The following table summarizes the density and mean nearest-neighbour distance of 18 crystals of space group Pmn2_1 that contain sulfur, as calculated with UPET at the PET-MAD-S 1.6+D3(BJ) level. The mean atomic mass in the table is not a result of the calculations but follows directly from the chemical formula.

```
crystal	density (g/cm³)	mean atomic mass (u)	mean nearest-neighbour distance (Å)
Cu3PS4	4.3	43.73	2.1488
SbAsS3	4.1	58.57	2.3846
Mo2SeS3	5.5	61.18	2.4236
MgAu2SiS4	5.7	71.82	2.2225
Mo2Se3S	6.4	76.81	2.4648
Sb4Se3S3	5.2	82.01	2.5645
TaIrS4	7.1	83.57	2.3847
Cd2SeS	5.2	83.96	2.5586
IrPS	9.1	85.08	2.2508
In2SeS	5.6	85.17	2.5638
WMoSe3S	7.6	91.46	2.4867
CdHgS2	6.2	94.28	2.5364
In2TeS	5.8	97.32	2.6654
Bi2S2BrCl	6.2	99.57	2.7246
Sb2SeSI2	5.4	101.39	2.7399
NbIrS	9.8	105.73	2.4302
Sb2TeSI2	5.5	109.50	2.7997
IrSbS	10.0	115.35	2.4689
```

- In most cases, the mean atomic mass is higher where the mean nearest-neighbour distance is larger.
- A deviation is observed for Sb4Se3S3 compared with NbIrS. Its mean nearest-neighbour distance is larger (2.5645 Å against 2.4302 Å), but its mean atomic mass (82.01 u) is lower than that of NbIrS (105.73 u).
- The mean nearest-neighbour distance of Mo2Se3S and IrSbS is almost the same (2.4648 Å and 2.4689 Å), but their mean atomic mass differs clearly (76.81 u and 115.35 u).